For 14 crystals that contain yttrium, the longitudinal speed of sound, Poisson's ratio and shear modulus were calculated in SevenNet with SevenNet-l3i5. The results are tabulated here.

```
crystal           structure  longitudinal speed of sound (km/s)  Poisson's ratio  shear modulus (GPa)
YBiSeO2                Cmcm                                3.81             0.38                20.51
Y3ScS4                Pm-3m                                5.53             0.36                30.54
Y3TiO6                   R3                                6.30             0.36                43.68
YB6                   Pm-3m                                8.04             0.37                48.32
Y2SiGeO7                 Cm                                6.83             0.33                50.79
LaYAl2O6             P2_1/c                                6.08             0.29                50.86
YCo3NiB              P6/mmm                                5.70             0.35                55.13
LaYBe2O5                 Cc                                6.47             0.29                68.11
YSc2In2N5               P-1                                6.82             0.28                87.88
Y2Sc2GaN5               R3m                                7.53             0.29                90.27
Y3Sc2AlN6              P2/m                                7.73             0.25               100.51
YSc4GaN6               P2/m                                8.30             0.25               113.62
LaYAl2O6             P4/mmm                                7.74             0.26               115.03
YAlO3      cubic perovskite                                8.28             0.24               122.86
```

A higher Poisson's ratio mostly goes with a lower shear modulus in this table. YB6 has a higher Poisson's ratio than Y3ScS4 (0.37 against 0.36). Its shear modulus is nevertheless higher: 48.32 GPa against 30.54 GPa. YBiSeO2 sits at the bottom in shear modulus with 20.51 GPa. YAlO3 sits at the top with 122.86 GPa. The 4 crystals that contain nitrogen have a mean shear modulus of 98.07 GPa, the others one of 60.58 GPa.

Caveat: makeability is not tested here, and some of these crystals exist only on paper.